### Films with (100) faces: minimum direct gap and electron affinity

Each of the 14 films with (100) faces in the table was calculated with WC in GPAW, and the columns give the minimum direct gap and electron affinity that came out. Before these calculations, the structures had already been relaxed with r2SCAN.

\begin{tabular}{lrrrr}
\hline
crystal & crystal structure & film & minimum direct gap (eV) & electron affinity (eV) \\
\hline
RbO(100) & Immm & 8.3 Å & 1.0 & 0.925 \\
BaH2(100) & Pnma & 13.3 Å & 3.0 & 2.086 \\
MgZn2Te3(100) & Imm2 & 4.4 Å & 2.8 & 2.816 \\
Pb2SeS(100) & P4/nmm & 4.3 Å & 1.7 & 3.099 \\
Ga5Sb3As2(100) & Imm2 & 4.2 Å & 1.4 & 3.686 \\
Zn4TeSe2S(100) & I-42m & 8.5 Å & 0.7 & 3.961 \\
Al4InSb4P(100) & I-4 & 9.6 Å & 0.6 & 4.257 \\
AlInAsP(100) & Pmn2\_1 & 10.2 Å & 1.1 & 4.266 \\
Ga3In2Sb5(100) & Imm2 & 6.7 Å & 0.4 & 4.346 \\
Ga2In3As5(100) & Imm2 & 6.3 Å & 0.7 & 4.470 \\
PbSbS2Br(100) & C2/m & 6.8 Å & 0.5 & 4.627 \\
TiO2(100) & rutile & 4.6 Å & 3.2 & 4.719 \\
GaTlSe2(100) & I4/mcm & 15.9 Å & 0.6 & 4.991 \\
SiGeO4(100) & Cmmm & 12.3 Å & 2.8 & 5.229 \\
\hline
\end{tabular}

For this set of crystals there is no obvious connection between the minimum direct gap and the electron affinity. Of the crystals in the table, 3 contain oxygen. Their mean minimum direct gap is 2.3 eV, while the others have a mean of 1.2 eV. The minimum direct gap spans the range from 0.4 eV for Ga3In2Sb5(100) to 3.2 eV for TiO2(100).